**Crystals that contain platinum: density, density of states near the Fermi level, mean nearest-neighbour distance and formation energy**

The values of density, density of states near the Fermi level, mean nearest-neighbour distance and formation energy shown here for 10 crystals that contain platinum were obtained from calculations with PBE, run in CP2K.

| crystal | structure | density (g/cm³) | DOS within 0.2 eV of the Fermi level (states/eV per atom) | mean nearest-neighbour distance (Å) | formation energy (eV/atom) |
|---|---|---|---|---|---|
| CoPtSi4 | R-3m | 6.988 | 0.2 | 2.3417 | -0.42 |
| PdPt3Si3Ge | Pm | 11.188 | 0.3 | 2.4596 | -0.57 |
| PdPtSiGe | Pmc2_1 | 10.340 | 0.3 | 2.4640 | -0.48 |
| Al3NiPt | P3m1 | 7.339 | 0.2 | 2.4867 | -0.78 |
| Pt4SiGe3 | Pm | 12.833 | 0.3 | 2.4906 | -0.49 |
| Ti3Pt | Pm-3n | 8.753 | 1.2 | 2.5976 | -0.66 |
| Ag4Pt | Im-3m | 9.029 | 0.3 | 2.6548 | 0.42 |
| TiAl3CuPt | Amm2 | 7.240 | 0.5 | 2.7001 | -0.56 |
| In2Cd3Pt3 | Pmm2 | 12.559 | 0.4 | 2.8630 | -0.15 |
| LuPtSn | P-62m | 12.583 | 0.4 | 2.8739 | -0.99 |

In most pairs of crystals, the one with the higher density of states near the Fermi level also has the larger mean nearest-neighbour distance. A departure from this pattern is seen for Ti3Pt and In2Cd3Pt3. Their densities of states near the Fermi level are 1.2 states/eV per atom and 0.4 states/eV per atom, so Ti3Pt has the higher density of states near the Fermi level, but the mean nearest-neighbour distances are 2.5976 Å and 2.8630 Å, so the mean nearest-neighbour distance of Ti3Pt is smaller. The same kind of deviation appears for PdPt3Si3Ge and Al3NiPt. With 0.3 states/eV per atom, PdPt3Si3Ge has the higher density of states near the Fermi level of the two (against 0.2 states/eV per atom for Al3NiPt), and yet its mean nearest-neighbour distance of 2.4596 Å is smaller than the value of 2.4867 Å for Al3NiPt. The largest mean nearest-neighbour distance in the table belongs to LuPtSn (2.8739 Å), the smallest to CoPtSi4 (2.3417 Å).

It is worth remembering that PBE usually overestimates volumes slightly, and the densities therefore come out slightly low.